## Computed distance to the site's neighbours, maximum atomic spin moment, change in volume per atom and gap between filled and empty levels of nickel-doped crystals

All values in the table below are results of calculations with r2SCAN in the unnamed code. They give the distance to the site's neighbours, maximum atomic spin moment, change in volume per atom and gap between filled and empty levels of 12 nickel-doped crystals.

```
crystal     crystal structure                      defect  mean distance to neighbours (Å)  max. spin moment of an atom (μB)  change in volume (%)  gap between filled and empty levels (eV)
PbSe                rock salt  Ni-doped, cell of 32 atoms                             3.04                               1.4                  -0.6                                      0.42
MgO                 rock salt  Ni-doped, cell of 54 atoms                             2.11                               1.7                  -0.1                                      3.37
Cu2ZnSnSe4                I-4  Ni-doped, cell of 40 atoms                             2.35                               1.3                  -2.2                                      0.00
CuPN2                   I-42d  Ni-doped, cell of 32 atoms                             1.90                               1.6                   2.0                                      0.00
KFeSe2                   C2/c  Ni-doped, cell of 32 atoms                             2.32                               3.3                  -0.7                                      0.62
AlN                  wurtzite  Ni-doped, cell of 72 atoms                             1.94                               1.8                   0.2                                      1.54
Mg2ZnCd3O6                 Cm  Ni-doped, cell of 24 atoms                             1.96                               1.6                  -3.1                                      0.18
ZnSnP2                  I-42d  Ni-doped, cell of 40 atoms                             2.24                               1.0                  -2.3                                      0.00
LiSiBO4                   I-4  Ni-doped, cell of 35 atoms                             1.81                               1.9                   4.9                                      1.74
GaInO3               P6_3/mmc  Ni-doped, cell of 40 atoms                             1.91                               0.8                  -0.4                                      0.00
GaN               zinc blende  Ni-doped, cell of 32 atoms                             1.94                               1.8                  -0.2                                      1.17
PbTe                rock salt  Ni-doped, cell of 32 atoms                             3.17                               1.3                  -0.5                                      0.49
```

Of all crystals listed, Ni-doped KFeSe2 has the largest maximum atomic spin moment (3.3 μB) and Ni-doped GaInO3 the smallest (0.8 μB). The gap between filled and empty levels and the maximum atomic spin moment tend to rise together across the table. The tendency does not hold for Ni-doped MgO and Ni-doped KFeSe2. With a gap between filled and empty levels of 3.37 eV, Ni-doped MgO exceeds Ni-doped KFeSe2 (0.62 eV), but the maximum atomic spin moment of Ni-doped MgO, 1.7 μB, is smaller than that of Ni-doped KFeSe2, 3.3 μB.